# Results for crystals of four elements: density, static permittivity and minimum optical phonon frequency

This table collects calculated density, static permittivity and minimum optical phonon frequency for 6 crystals of four elements, obtained with r2SCAN in the unnamed code.

<table>
<tr><th>crystal</th><th>structure</th><th>density (g/cm³)</th><th>static relative permittivity</th><th>min. optical phonon at Γ (cm⁻¹)</th></tr>
<tr><td>NaGaSnS4</td><td>I-4</td><td>3.1</td><td>8</td><td>85.30</td></tr>
<tr><td>MgAlGaSe4</td><td>I-4</td><td>4.0</td><td>8</td><td>83.07</td></tr>
<tr><td>ZnAg2SiS4</td><td>Pmn2_1</td><td>4.4</td><td>8</td><td>35.00</td></tr>
<tr><td>CaZnSi2O6</td><td>C2/c</td><td>3.9</td><td>9</td><td>107.30</td></tr>
<tr><td>Zn2CdSe2S</td><td>P3m1</td><td>5.1</td><td>9</td><td>42.02</td></tr>
<tr><td>CdSiAsP</td><td>I2_12_12_1</td><td>4.5</td><td>13</td><td>58.65</td></tr>
</table>

Most crystals with a higher minimum optical phonon frequency show a lower density, although the pattern is not strict. The tendency does not hold for CaZnSi2O6 and NaGaSnS4. With 107.30 cm⁻¹ against 85.30 cm⁻¹, CaZnSi2O6 leads in minimum optical phonon frequency, while its density of 3.9 g/cm³ is higher than the 3.1 g/cm³ of NaGaSnS4. A mean minimum optical phonon frequency of 54.11 cm⁻¹ holds for the 3 crystals that contain sulfur, and a mean of 83.01 cm⁻¹ for all others.